We ran PET-OMat-S calculations in UPET 0.3.1 for 11 nickel-doped crystals, and the table gives their change in volume per atom and substitution energy.

```
crystal     crystal structure                      defect  change in volume (%)  substitution energy (eV)
MnAl12                   Im-3  Ni-doped, cell of 26 atoms                  -2.2                    -0.519
GaInPt           half-Heusler  Ni-doped, cell of 24 atoms                  -1.5                     0.977
Cr3Rh                   Pm-3n  Ni-doped, cell of 32 atoms                  -1.1                     0.172
Al6CuAg                  Pmmm  Ni-doped, cell of 32 atoms                  -0.6                    -0.621
Ru2B3                P6_3/mmc  Ni-doped, cell of 40 atoms                  -0.6                     1.270
Ir                        hcp  Ni-doped, cell of 36 atoms                  -0.5                    -0.055
BaAl9Fe2               P6/mmm  Ni-doped, cell of 24 atoms                  -0.5                    -0.828
Cu3AsS4                Pmn2_1  Ni-doped, cell of 32 atoms                  -0.4                     0.173
Ti10Si3Ge3              P-62m  Ni-doped, cell of 32 atoms                  -0.4                     1.701
TiNbAl3Co3               R-3m  Ni-doped, cell of 32 atoms                   0.1                    -0.256
CsCo2As2               I4/mmm  Ni-doped, cell of 25 atoms                   0.3                     0.155
```

We see no clear relation between the change in volume per atom and the substitution energy here. Here the defects carry no charge, and their energies refer to exchange of atoms with the pure elements.